# The work function and density of states near the Fermi level of films with (100) faces that contain germanium

For this comparison I took 7 films with (100) faces that contain germanium and calculated their work function and density of states near the Fermi level with LDA, using GPAW. The geometries were relaxed beforehand, using PBE.

```
crystal        crystal structure                     film  work function (eV)  DOS within 0.2 eV of the Fermi level (states/eV per atom)
NiGe(100)                   Pnma                   10.8 Å                 4.9                                                      0.462
TiGe2(100)                  Fddd                    3.8 Å                 4.4                                                      0.708
PdPtSiGe(100)             Pmn2_1                    7.2 Å                 4.9                                                      0.398
PtGe2(100)                     –  12 Å, Ge at the surface                 5.0                                                      0.509
CaPd2Ge2(100)             I4/mmm                    8.7 Å                 4.3                                                      0.546
NiIrGe2(100)              Pmn2_1                    5.4 Å                 5.0                                                      0.508
Ge2SnSb3(100)                  –   9 Å, Ge at the surface                 4.5                                                      0.525
```

- Crystals with a larger work function mostly turn out to have a lower density of states near the Fermi level.
- The tendency does not hold for PtGe2(100) compared with NiGe(100). Although the work function of PtGe2(100) is larger (5.0 eV against 4.9 eV), its density of states near the Fermi level, 0.509 states/eV per atom, is higher than the 0.462 states/eV per atom of NiGe(100).
- TiGe2(100) has the highest density of states near the Fermi level here (0.708 states/eV per atom), while PdPtSiGe(100) sits at the other end with 0.398 states/eV per atom.